Crystals of the Cu3Au type: calculated volume per atom, formation energy and density

Using revTPSS calculations run in VASP, the volume per atom, formation energy and density were determined for 13 crystals of the Cu3Au type. The results are shown below.

```
crystal  volume per atom (Å³)  formation energy (eV/atom)  density (g/cm³)
Al3Rh                    14.2                     −0.4945            5.363
YSn3                     25.0                     −0.6117            7.395
MnCu3                    12.0                      0.1172            8.511
MnPt3                    14.6                     −0.3736           18.243
MnAg3                    16.4                      0.1750            9.558
CaPb3                    29.2                     −0.3558            9.393
CaSn3                    25.8                     −0.5273            6.377
MnAu3                    16.6                     −0.0305           16.146
Zr3Ga                    20.0                     −0.3878            7.121
LaSn3                    26.5                     −0.7327            7.769
GaFe3                    11.7                     −0.1884            8.423
Fe3As                    12.1                     −0.0684            8.288
GaRu3                    13.7                      0.1209           11.326
```

In these crystals, a higher formation energy generally goes along with a higher density. The trend does not hold for every pair. For MnCu3 the formation energy is 0.1172 eV/atom, higher than the −0.3736 eV/atom of MnPt3, but the density of MnCu3 is 8.511 g/cm³, which is lower than the 18.243 g/cm³ found for MnPt3. Another such case concerns Al3Rh and LaSn3. Of the two, Al3Rh has the higher formation energy, −0.4945 eV/atom as opposed to −0.7327 eV/atom. Even so, its density is lower, with 5.363 g/cm³ for Al3Rh and 7.769 g/cm³ for LaSn3. No steady rise or fall of the formation energy is seen in MnCu3 0.1172 eV/atom, MnAg3 0.1750 eV/atom, MnAu3 −0.0305 eV/atom, a series whose members differ only in one element taken from successive rows of the same group.